# Density of states near the Fermi level and Fermi velocity across crystals that contain copper

For 16 crystals that contain copper, I give the density of states near the Fermi level and Fermi velocity below. These are calculated values, obtained with vdW-DF-cx as implemented in SIESTA 5.4.2. Structures had been relaxed with PBEsol prior to these runs. Unlike the other columns, the mean atomic mass follows from the formula alone.

```
crystal	structure	mean atomic mass (u)	DOS within 0.2 eV of the Fermi level (states/eV per atom)	mean Fermi velocity (×10⁵ m/s)
CuAg	P3m1	85.7	0.276	11.642
NiCuIrRu	F-43m	103.9	1.207	1.958
Co2NiCu	Imm2	60.0	1.105	2.529
Co2CuAg	Cm	72.3	0.912	2.888
AlCoNiCu	P4mm	52.0	0.956	2.323
CoNiCuRu	F-43m	70.6	1.550	1.364
CoCu	R-3m	61.2	1.030	3.259
CuBiO2	P4mm	76.1	0.180	5.384
Co3Cu	P4/mmm	60.1	1.122	2.801
CuRu3	Cu3Au type	91.7	1.565	3.023
AlNiCuRu	P4mm	62.6	0.978	2.905
Fe2NiCu	R-3m	58.5	0.857	3.306
LaCdCuAu	F-43m	128.0	0.875	4.562
ZrCu	Cmcm	77.4	0.922	2.453
TiAlCoCu	P4mm	49.3	0.684	3.077
NiCu	C2/m	61.1	1.157	2.207
```

Where the Fermi velocity is higher, the density of states near the Fermi level is usually lower. I note an exception in CuRu3 and AlCoNiCu. The Fermi velocity is 3.023 ×10⁵ m/s for CuRu3 and 2.323 ×10⁵ m/s for AlCoNiCu, and the density of states near the Fermi level is 1.565 states/eV per atom and 0.956 states/eV per atom, so the density of states near the Fermi level of CuRu3 is higher. The highest density of states near the Fermi level in the table belongs to CuRu3, at 1.565 states/eV per atom, and the lowest to CuBiO2, at 0.180 states/eV per atom. The Fermi velocity hardly differs between CuRu3 (3.023 ×10⁵ m/s) and TiAlCoCu (3.077 ×10⁵ m/s), while the density of states near the Fermi level does, at 1.565 states/eV per atom against 0.684 states/eV per atom.

These calculations do not show whether every one of these crystals can be made, and some exist only on paper.